### Point defects in crystals that contain molybdenum: change in volume per atom and distance to the site's neighbours

For 15 point defects in crystals that contain molybdenum, we calculated the change in volume per atom and distance to the site's neighbours with LDA, using Quantum ESPRESSO. The results are collected in the table below.

```
crystal    crystal structure                                                               defect  change in volume (%)  mean distance to neighbours (Å)
HfMoCN                  P3m1                                                               25% Sn                  4.49                            2.331
MoSiC2                  P3m1                                           As-doped, cell of 32 atoms                  2.93                            2.411
MoSeS                 P6_3mc                      25% I, +1.5% biaxial strain in the (0001) plane                  2.20                            2.805
WMoS4                  P-6m2                                                               25% Cl                  1.79                            2.524
Nb2W2Mo               I4/mmm                                                               25% Hf                  1.25                            2.789
TiAl3Mo3                  R3                                           Zr-doped, cell of 35 atoms                  1.13                            2.798
WMoO6                   P4mm                                           Ta-doped, cell of 32 atoms                  0.89                            1.962
MoP                  WC type                                           As-doped, cell of 36 atoms                  0.68                            2.480
Mo3Ge                  Pm-3n                                                              16.7% W                  0.42                            2.836
Mo                       bcc                                           Mg-doped, cell of 32 atoms                  0.11                            2.746
Mo2TeSe2S               P3m1  I-doped, +1.5% biaxial strain in the (0001) plane, cell of 24 atoms                 −0.11                            2.751
WMoB4                    R3m                                            N-doped, cell of 24 atoms                 −0.32                            1.664
Ru5Mo                  P-6m2                                                                5% Co                 −0.89                            2.623
TaWMo3P5                P3m1                                            B-doped, cell of 40 atoms                 −1.06                            2.377
MoTeSe                 P-6m2                                                             12.5% As                 −1.34                            2.529
```

For these crystals, knowing the change in volume per atom tells you little about the distance to the site's neighbours. At the top of the range in change in volume per atom sits HfMoCN with 25% Sn with 4.49 %, and at the bottom MoTeSe with 12.5% As with −1.34 %.